Table of density and lattice parameter a for crystals of space group P4/mmm that contain carbon

Values of density and lattice parameter a for 7 crystals of space group P4/mmm that contain carbon are given below. They were computed with the chgnet package using CHGNet 0.3.0.

| crystal | density (g/cm³) | a (Å) |
|---|---|---|
| SrCoCO2 | 5.55 | 4.013 |
| ZrHfC2 | 9.46 | 3.315 |
| Mn2FeSnC | 8.30 | 3.914 |
| CaCoCO2 | 4.48 | 3.886 |
| BaCoCO2 | 6.07 | 4.244 |
| TaWC2 | 14.80 | 3.136 |
| V2BC | 5.51 | 2.971 |

In this table, density does not follow lattice parameter a in any clear way.